# Density, lattice parameter a and lattice parameter b in a set of crystals of space group Pm that contain sulfur

The 14 crystals of space group Pm that contain sulfur in the table below are compared by their density, lattice parameter a and lattice parameter b, which were computed with UPET 0.3.1 at the PET-OMAD-S+D3(BJ) level.

| crystal | density (g/cm³) | a (Å) | b (Å) |
|---|---|---|---|
| WMoS4 | 6.92 | 5.398 | 3.11 |
| Mo4SeS7 | 5.73 | 5.408 | 3.12 |
| W4SeS7 | 8.54 | 5.424 | 3.13 |
| Mo4Se3S5 | 6.26 | 5.457 | 3.15 |
| Mo4Se5S3 | 6.78 | 5.512 | 3.18 |
| W4Se7S | 9.85 | 5.579 | 3.22 |
| Mo4Te3Se2S3 | 7.28 | 5.602 | 3.26 |
| Mo4Te2Se5S | 7.62 | 5.658 | 3.27 |
| Mg3Zn5S8 | 3.43 | 6.629 | 3.82 |
| ZnCd3Se2S2 | 5.38 | 6.733 | 4.05 |
| Bi4SeS5 | 7.29 | 6.876 | 3.97 |
| ZnCd3TeSe2S | 5.70 | 6.887 | 4.21 |
| Cd8Se7S | 5.74 | 6.923 | 4.23 |
| Mg3Cd5S8 | 3.99 | 7.003 | 4.05 |

The two ends of the range of lattice parameter a are Mg3Cd5S8, with the largest lattice parameter a of 7.003 Å, and WMoS4, with the smallest lattice parameter a of 5.398 Å. In most cases, the crystals with a larger lattice parameter a are also the ones whose lattice parameter b is larger, so the two properties tend to rise together. When Mg3Cd5S8 and ZnCd3TeSe2S are compared, the tendency is reversed: Mg3Cd5S8 has the larger lattice parameter a, 7.003 Å against 6.887 Å, yet its lattice parameter b is smaller, 4.05 Å against 4.21 Å. Taking only the 4 crystals that contain cadmium, the mean lattice parameter a is 6.886 Å, while for the remaining crystals it is 5.754 Å.